Crystals of two elements: mean nearest-neighbour distance and density

For 13 crystals of two elements, the table gives the mean nearest-neighbour distance and density that UPET yields at the PET-MAD-S 1.6 level. We derive the mean atomic mass from the formula, not from the calculations.

```
crystal    structure  mean nearest-neighbour distance (Å)  mean atomic mass (u)  density (g/cm³)
Mg5Hg3      P6_3/mcm                               2.8314                 90.41            7.003
ZrH2        fluorite                               2.0947                 31.08            5.470
BaSi6           Cmcm                               2.5194                 43.69            3.631
RuN      zinc blende                               1.9617                 57.54            8.220
Mo2C           P-3m1                               2.1112                 67.97            8.982
CaC2            C2/c                               1.6930                 21.37            2.159
CuS           P6_3mc                               2.2346                 47.80            4.600
TiAl2           Cmmm                               2.7247                 33.94            3.588
Si2C              Pm                               1.9010                 22.73            2.849
Zr2Al         I4/mcm                               2.8612                 69.81            5.437
NaBi       NiAs type                               3.0155                115.98            6.333
ZnO         P6_3/mmc                               1.9780                 40.69            5.995
Cd4Au           Ccce                               2.8174                129.32            9.500
```

At 3.0155 Å, the mean nearest-neighbour distance of NaBi exceeds that of every other crystal here, and at 1.6930 Å, the mean nearest-neighbour distance of CaC2 falls below all the rest. A higher mean atomic mass tends to go with a larger mean nearest-neighbour distance in this set.

An exception is RuN, whose mean atomic mass of 57.54 u is higher than that of TiAl2 (33.94 u), while its mean nearest-neighbour distance, 1.9617 Å, is smaller than that of TiAl2, 2.7247 Å. The comparison of Mo2C with BaSi6 gives a further exception. With 67.97 u against 43.69 u, Mo2C has the higher mean atomic mass, while its mean nearest-neighbour distance of 2.1112 Å is smaller than the 2.5194 Å of BaSi6.